## Table of minimum direct gaps for crystals of three elements

For 10 crystals of three elements, the minimum direct gaps were calculated with revPBE, using Elk. The results are given in the table below. All calculations use crystal structures that had previously been relaxed with LDA. Unlike the other columns, the mean atomic mass is not calculated but taken from the formula.

```json
[
  {"crystal": "In3AsP2", "structure": "I-4m2", "mean atomic mass (u)": 80.2, "minimum direct gap (eV)": 0.53},
  {"crystal": "PbTiO3", "structure": "cubic perovskite", "mean atomic mass (u)": 60.6, "minimum direct gap (eV)": 1.58},
  {"crystal": "PbZrO3", "structure": "cubic perovskite", "mean atomic mass (u)": 69.3, "minimum direct gap (eV)": 2.54},
  {"crystal": "Ga3AsP2", "structure": "I-4m2", "mean atomic mass (u)": 57.7, "minimum direct gap (eV)": 1.53},
  {"crystal": "SnPbO3", "structure": "cubic perovskite", "mean atomic mass (u)": 74.8, "minimum direct gap (eV)": 3.01},
  {"crystal": "In4SbP3", "structure": "P-43m", "mean atomic mass (u)": 84.2, "minimum direct gap (eV)": 0.20},
  {"crystal": "HfPbO3", "structure": "cubic perovskite", "mean atomic mass (u)": 86.7, "minimum direct gap (eV)": 2.55},
  {"crystal": "ScNiSb", "structure": "half-Heusler", "mean atomic mass (u)": 75.1, "minimum direct gap (eV)": 1.36},
  {"crystal": "GaAlAs2", "structure": "R3m", "mean atomic mass (u)": 61.6, "minimum direct gap (eV)": 1.09},
  {"crystal": "ScPtSb", "structure": "half-Heusler", "mean atomic mass (u)": 120.6, "minimum direct gap (eV)": 1.12}
]
```

Within this table, the minimum direct gap and the mean atomic mass appear to be unrelated. For the 4 crystals that contain lead, the minimum direct gap averages 2.42 eV. The other crystals average 0.97 eV. The minimum direct gap ranges from 0.20 eV for In4SbP3 to 3.01 eV for SnPbO3.